### Table of density of states near the Fermi level, mean nearest-neighbour distance and formation energy for crystals that contain molybdenum

The table lists the density of states near the Fermi level, mean nearest-neighbour distance and formation energy of 9 crystals that contain molybdenum, calculated with PBEsol in the unnamed code. Mean atomic masses come from the formulas, not from the calculations.

| crystal | structure | DOS within 0.2 eV of the Fermi level (states/eV per atom) | mean nearest-neighbour distance (Å) | formation energy (eV/atom) | mean atomic mass (u) |
|---|---|---|---|---|---|
| Sr2TiMoO6 | Fm-3m | 0.313 | 2.12 | -2.884 | 42 |
| Zr3Al2MoN2 | P3m1 | 0.382 | 2.36 | -0.967 | 56 |
| AlCuMo | Imma | 0.462 | 2.52 | -0.173 | 62 |
| AlMo | R-3m | 0.644 | 2.76 | 0.002 | 61 |
| Mo3N | P6_322 | 0.676 | 2.06 | -0.296 | 75 |
| Al5Mo3 | P4/mmm | 0.687 | 2.68 | -0.117 | 53 |
| W3Mo4 | R-3m | 0.779 | 2.69 | 0.397 | 134 |
| Ti2Mo3 | R-3m | 0.940 | 2.66 | -0.160 | 77 |
| Ru2Mo | I4/mmm | 1.257 | 2.66 | 0.105 | 99 |

On the whole, the mean nearest-neighbour distance is larger where the formation energy is higher. Ru2Mo goes against this: its formation energy is higher than that of Al5Mo3 (0.105 eV/atom against -0.117 eV/atom), yet its mean nearest-neighbour distance is smaller (2.66 Å against 2.68 Å). AlMo tops the table in mean nearest-neighbour distance with 2.76 Å, while Mo3N is at the bottom with 2.06 Å.